## Calculated formation energy and minimum optical phonon frequency: crystals that contain sodium

Calculations with PET-MAD-S 1.6 in UPET 0.3.1 gave formation energy and minimum optical phonon frequency for 8 crystals that contain sodium. The table collects the results. The column of mean atomic mass needs no calculation. The formula fixes it.

```
crystal      structure  formation energy (eV/atom)  min. optical phonon at Γ (cm⁻¹)  mean atomic mass (u)
Na3ScCl4F2      I4/mmm                      −2.539                           −59.32                  29.4
RbNa2S3           Amm2                      −1.020                            23.12                  37.9
CsNaGeF6         F-43m                      −2.940                           107.78                  38.1
K2NaBiF6        P4/mmm                      −2.783                           −61.60                  42.4
NaSnP           P6_3mc                      −0.406                            49.96                  57.6
NaLaAl2Ge2        Pmm2                      −0.442                            51.96                  60.2
Na8Al3InPb4      P-6m2                      −0.077                           −43.29                  75.5
NaInTe2         I4/mcm                      −0.763                            48.14                  98.3
```

The minimum optical phonon frequency is highest for CsNaGeF6 (107.78 cm⁻¹). It is lowest for K2NaBiF6 (−61.60 cm⁻¹). The minimum optical phonon frequency does not follow the mean atomic mass in any clear way here. For RbNa2S3 the mean atomic mass is 37.9 u, close to the 38.1 u of CsNaGeF6. The minimum optical phonon frequency of RbNa2S3, 23.12 cm⁻¹, differs clearly from the 107.78 cm⁻¹ of CsNaGeF6.

Some phonon frequencies in the table may be negative. Each negative value represents an imaginary frequency. An imaginary frequency marks the structure as unstable in this form.